The table lists elastic constant C11, elastic constant C13 and Debye temperature for 9 crystals of space group R3m, calculated at the PBEsol level with the unnamed code.

| crystal | C11 (GPa) | C13 (GPa) | elastic Debye temperature (K) |
|---|---|---|---|
| NbAlC | 404.25 | 119.4 | 683.74 |
| HfTiN2 | 324.78 | 141.5 | 463.39 |
| AlGa3InN5 | 318.00 | 87.9 | 568.29 |
| AlGa3InP5 | 148.15 | 41.5 | 406.10 |
| AlGa3InAs5 | 120.89 | 33.7 | 312.14 |
| AgAuSn | 94.88 | 90.8 | 158.17 |
| In4SbP3 | 92.82 | 33.9 | 240.76 |
| InHgPSe | 91.07 | 39.6 | 206.01 |
| RbClO3 | 36.83 | 11.4 | 209.16 |

Among these crystals, the highest Debye temperature belongs to NbAlC and the lowest Debye temperature to AgAuSn. In general, the elastic constant C11 is higher where the Debye temperature is higher. RbClO3 and AgAuSn go against this tendency: RbClO3 has the higher Debye temperature (209.16 K against 158.17 K), yet its elastic constant C11 is lower (36.83 GPa against 94.88 GPa). The series AlGa3InN5 568.29 K, AlGa3InP5 406.10 K, AlGa3InAs5 312.14 K replaces one element by the next in its group, and the Debye temperature decreases each time.

Whether all of these crystals can be made is beyond what such calculations show. A few exist only as computed structures.